In the following table I have gathered the elastic constant C11, longitudinal speed of sound and minimum direct gap of 11 crystals of three elements, which were obtained from AM05 calculations carried out in SIESTA.

| crystal | C11 (GPa) | longitudinal speed of sound (km/s) | minimum direct gap (eV) |
|---|---|---|---|
| CsK2P (Heusler) | 26.5 | 3.117 | 1.182 |
| LiBiF6 (R-3) | 64.4 | 3.473 | 2.232 |
| NaMgSb (P4/nmm) | 63.7 | 3.797 | 1.137 |
| Cu2PbS2 (I4/mmm) | 130.5 | 3.928 | 0.206 |
| BaMg2Sb2 (P-3m1) | 75.2 | 4.092 | 1.580 |
| Zn6Se5S (P3m1) | 106.4 | 4.526 | 1.620 |
| InCuO2 (R-3m) | 167.5 | 5.187 | 0.602 |
| HfSF2 (P4/mmm) | 259.0 | 5.809 | 1.530 |
| CaSnO3 (R-3) | 231.2 | 6.258 | 3.092 |
| TiSiO4 (F-43m) | 137.1 | 8.921 | 4.354 |
| SiCO4 (F-43m) | 220.0 | 10.913 | 6.158 |

The longitudinal speed of sound ranges from 3.117 km/s for CsK2P, which has the lowest longitudinal speed of sound, up to 10.913 km/s for SiCO4, which has the highest longitudinal speed of sound. Crystals with a higher elastic constant C11 tend to have a higher longitudinal speed of sound as well, although this is a general tendency and not a strict rule.

When HfSF2 and TiSiO4 are compared, the tendency is reversed: HfSF2 has the higher elastic constant C11, 259.0 GPa against 137.1 GPa, yet its longitudinal speed of sound is lower, 5.809 km/s against 8.921 km/s. Taking only the 4 crystals that contain oxygen, the mean longitudinal speed of sound is 7.820 km/s, while for the remaining crystals it is 4.106 km/s.